We calculate lattice parameter c and lattice thermal conductivity at 300 K for 12 crystals with the wurtzite structure with PET-OMat-S, running UPET, and list the results below.

```
crystal  c (Å)  lattice thermal conductivity at 300 K (W/(m K))
BP        5.31                                              358
BeO       4.42                                              298
BeS       5.67                                              121
BeTe      6.57                                               60
MgS       6.47                                               34
InAs      7.17                                               21
MgSe      6.85                                               19
ZnTe      7.17                                               13
MgTe      7.49                                               12
InSb      7.67                                               10
CdSe      7.16                                                8
InBi      7.92                                                5
```

Among these crystals, BP shows the highest lattice thermal conductivity at 300 K (358 W/(m K)), while InBi shows the lowest (5 W/(m K)). The lattice thermal conductivity at 300 K and the lattice parameter c tend to move in opposite directions: a higher lattice thermal conductivity at 300 K usually comes with a smaller lattice parameter c. Not every pair follows the pattern. For MgTe and CdSe, the lattice thermal conductivities at 300 K are 12 W/(m K) and 8 W/(m K), so MgTe has the higher lattice thermal conductivity at 300 K, yet the lattice parameters c are 7.49 Å and 7.16 Å, and the lattice parameter c of MgTe is the larger one. The lattice thermal conductivity at 300 K declines steadily down the group: MgS 34 W/(m K), MgSe 19 W/(m K), MgTe 12 W/(m K). Only one element differs between neighbours.